Below are 12 crystals with the fcc structure. The volume per atom and density in the table come from r2SCAN+rVV10 calculations run in the unnamed plane-wave code.

```
crystal  volume per atom (Å³)  density (g/cm³)
Pt                       15.1             21.4
Au                       17.2             19.0
Rh                       13.6             12.6
Pd                       14.7             12.0
Pb                       30.4             11.3
Ag                       16.9             10.6
Ni                       10.4              9.4
Cu                       11.3              9.3
Zn                       14.1              7.7
In                       25.7              7.4
Al                       15.8              2.8
Sr                       56.3              2.6
```

Sorting by volume per atom does not put the density in any recognizable order. The density follows from two numbers, the mean atomic mass and the volume per atom. Divide the first (in u) by the second (in Å³) and multiply by 1.6605 to get g/cm³. Of all entries, Pt has the highest density (21.4 g/cm³), while the density of Sr is lowest (2.6 g/cm³). A close match in volume per atom does not mean a close density. Au and Ag have 17.2 Å³ and 16.9 Å³, but 19.0 g/cm³ and 10.6 g/cm³.